## Table of outward shift of the neighbours and maximum gap near the Fermi level for point defects in crystals that contain silicon

I calculated the outward shift of the neighbours and maximum gap near the Fermi level of 7 point defects in crystals that contain silicon with LDA, using CP2K, and the table lists the results.

```
crystal,crystal structure,defect,mean outward shift of neighbours (Å),max. gap near the Fermi level (eV)
SiGe,C2/m,"Si-on-Ge antisite, −1% biaxial strain in the (11-20) plane, cell of 36 atoms",-0.03,0.43
SiGe5,P3m1,"Ge-on-Si antisite, cell of 24 atoms",0.03,0.34
SiC,P6_3mc,"C vacancy (site 2 of 2), cell of 31 atoms",0.00,0.68
Si3Ge3N8,R-3m,"Ge-on-Si antisite, cell of 28 atoms",0.06,2.64
Si3Sn,R3,"Si-on-Sn antisite (site 3 of 3), cell of 24 atoms",-0.16,0.26
Si7Ge,R3m,"Si vacancy (site 5 of 7), cell of 31 atoms",0.16,0.29
Si2Ge,C2/m,"Ge-on-Si antisite (next to 2 Ge and 2 Si), −3% biaxial strain in the (001) plane, cell of 36 atoms",0.03,0.26
```

Between outward shift of the neighbours and maximum gap near the Fermi level there is no evident link in these data.